Listed below are 14 films with (111) faces with their minimum direct gap and ionisation energy, as computed with HSE06@PBE in GPAW. Structural relaxation preceded these calculations and was performed with PBEsol.

| crystal | crystal structure | film | minimum direct gap (eV) | ionisation energy (eV) |
|---|---|---|---|---|
| Mg2Si(111) | – | 15 Å, Mg at the surface | 1.762 | 3.51 |
| Rb2Se(111) | antifluorite | 9.2 Å | 2.740 | 3.71 |
| C(111) | diamond | 10.3 Å, H-capped | 3.470 | 4.17 |
| Li2Te(111) | antifluorite | 11.2 Å | 3.777 | 4.97 |
| Si(111) | diamond | 9.4 Å, H-capped | 2.550 | 5.16 |
| Li2O(111) | antifluorite | 7.9 Å | 4.297 | 5.21 |
| Li2S(111) | antifluorite | 6.6 Å | 4.348 | 5.38 |
| Li8Ag2O5(111) | – | 13 Å, Ag at the surface | 1.307 | 5.90 |
| Mg2OsH6(111) | Fm-3m | 11.5 Å | 4.561 | 5.96 |
| Cs2ZrI6(111) | Fm-3m | 6.7 Å | 3.266 | 6.28 |
| SnF2(111) | fluorite | 16.7 Å | 4.355 | 6.38 |
| Cs2HfCl6(111) | Fm-3m | 6.0 Å | 5.927 | 7.83 |
| Cs2SnCl6(111) | Fm-3m | 11.9 Å | 4.176 | 7.86 |
| SrCl2(111) | fluorite | 8.0 Å | 6.845 | 8.23 |

Crystals with a larger minimum direct gap generally have a higher ionisation energy as well. C(111) and Li8Ag2O5(111) are one exception. C(111) has the larger minimum direct gap of the two, 3.470 eV compared with 1.307 eV, while its ionisation energy, 4.17 eV, is lower than that of Li8Ag2O5(111), 5.90 eV. SrCl2(111) has the highest ionisation energy in the table, 8.23 eV. The lowest value, 3.51 eV, belongs to Mg2Si(111).